We calculated the gap between filled and empty levels and maximum atomic spin moment of 9 point defects in crystals that contain potassium using PBE as implemented in CP2K, and the results are collected in the following table. The geometries were taken from earlier relaxations performed with r2SCAN.

| crystal | crystal structure | defect | gap between filled and empty levels (eV) | max. spin moment of an atom (μB) |
|---|---|---|---|---|
| CsRbKCrF6 | F-43m | Cs-on-Rb antisite, cell of 40 atoms | 2.674 | 3.01 |
| K2WO4 | C2/m | W vacancy, cell of 27 atoms | 2.121 | 1.57 |
| KNbO3 | R3m | Ru-doped, cell of 35 atoms | 0.749 | 1.78 |
| KNaCl2 | P4/mmm | Se-doped, cell of 32 atoms | 0.433 | 0.93 |
| KSn2Cl5 | I4/mcm | 25% In | 0.305 | 0.62 |
| KAuS | Cmcm | Bi-doped, cell of 24 atoms | 0.266 | 0.90 |
| K2NaAlF6 | Fm-3m | Pb-doped, cell of 40 atoms | 0.000 | 0.80 |
| K3TaNb2O9 | Cm | 11.1% N | 0.000 | 0.87 |
| KNaSe | half-Heusler | Sb-doped, cell of 24 atoms | 0.000 | 0.91 |

The maximum atomic spin moment is largest for the Cs-on-Rb antisite in CsRbKCrF6 (3.01 μB) and smallest for KSn2Cl5 with 25% In (0.62 μB). Across the table, the gap between filled and empty levels generally follows the maximum atomic spin moment: where the maximum atomic spin moment is larger, the gap between filled and empty levels is usually larger too. Not all pairs follow the trend. For Sb-doped KNaSe, the maximum atomic spin moment is larger than for KSn2Cl5 with 25% In (0.91 μB against 0.62 μB), while the gap between filled and empty levels of Sb-doped KNaSe (0.000 eV) is smaller than that of KSn2Cl5 with 25% In (0.305 eV).